Listed below are 7 crystals that contain chlorine with their volume per atom and effective hole mass, each worked out in VASP with PBE+D3.

\begin{tabular}{lrrr}
\hline
crystal & structure & volume per atom (Å³) & hole mass (mₑ) \\
\hline
Na3ClO & Pm-3m & 18.11 & 1.705 \\
Cs2Sn2Br3Cl3 & P4mm & 37.10 & 0.059 \\
AgCl & rock salt & 21.05 & 0.689 \\
Cs2BaPbCl6 & P4/mmm & 39.67 & 0.367 \\
K2BrCl & P4/mmm & 35.10 & 1.545 \\
Cd3Cl4F2 & I4/mmm & 27.87 & 0.864 \\
Cs2Sn2Br3Cl3 & Pmmm & 37.08 & 0.063 \\
\hline
\end{tabular}

If you sort the crystals by effective hole mass, the volume per atom generally falls as you go, if not at every single step. K2BrCl goes against this: its effective hole mass is larger than that of AgCl (1.545 mₑ against 0.689 mₑ), yet its volume per atom is larger (35.10 Å³ against 21.05 Å³). Taking the 3 crystals that contain caesium on their own, their volume per atom averages 37.95 Å³. For the remaining crystals the mean is 25.53 Å³. Looking down the volume per atom column, the largest value belongs to Cs2BaPbCl6 (39.67 Å³) and the smallest to Na3ClO (18.11 Å³).